Listed: distance to the site's neighbours and change in volume per atom of 14 point defects in crystals that contain molybdenum, computed with rev-vdW-DF2 in VASP.

| crystal | crystal structure | defect | mean distance to neighbours (Å) | change in volume (%) |
|---|---|---|---|---|
| MoSe2 | P6_3/mmc | 25% In | 2.7144 | 5.03 |
| Mo2Te2SeS | P3m1 | Bi-doped, cell of 24 atoms | 3.1085 | 4.94 |
| WMoTe4 | P-6m2 | Bi-doped, −1.5% biaxial strain in the (0001) plane, cell of 24 atoms | 3.0480 | 4.29 |
| Nb2WMoS8 | Pmm2 | In-doped, cell of 24 atoms | 2.5840 | 2.88 |
| TiMoTe4 | P-6m2 | Sc-doped, cell of 24 atoms | 2.8544 | 2.20 |
| Mo4TeSe3S4 | Pm | 25% Nb | 2.4851 | 0.90 |
| Mo4Te5Se3 | Pm | Br-doped, cell of 24 atoms | 2.6377 | 0.45 |
| WMo3Se8 | P-6m2 | Nb-doped, cell of 36 atoms | 2.5783 | 0.30 |
| TaMoSe4 | P-6m2 | W-doped, cell of 24 atoms | 2.5548 | 0.06 |
| Mo4Te5S3 | Pm | As-doped, cell of 24 atoms | 2.5583 | −0.37 |
| NbMoTe4 | P-6m2 | 6.25% Sb, +2.4% biaxial strain in the (0001) plane | 2.7761 | −0.41 |
| NbMoSe4 | P-6m2 | 6.25% Cl | 2.5664 | −0.48 |
| MoTeSe | P-3m1 | P-doped, cell of 24 atoms | 2.4113 | −1.09 |
| NbMoTeSe3 | P3m1 | Cl-doped, cell of 24 atoms | 2.5166 | −1.13 |

A tendency is seen: as the distance to the site's neighbours rises, the change in volume per atom mostly rises with it. Compare NbMoTe4 with 6.25% Sb (distance to the site's neighbours 2.7761 Å, change in volume per atom −0.41 %) with Mo4TeSe3S4 with 25% Nb (distance to the site's neighbours 2.4851 Å, change in volume per atom 0.90 %). NbMoTe4 with 6.25% Sb has the larger distance to the site's neighbours, yet the smaller change in volume per atom.

For In-doped Nb2WMoS8 and Nb-doped WMo3Se8, the distance to the site's neighbours is nearly identical (2.5840 Å, 2.5783 Å), while the change in volume per atom is clearly different (2.88 %, 0.30 %). Of all entries, MoSe2 with 25% In has the largest change in volume per atom (5.03 %) and Cl-doped NbMoTeSe3 the smallest (−1.13 %).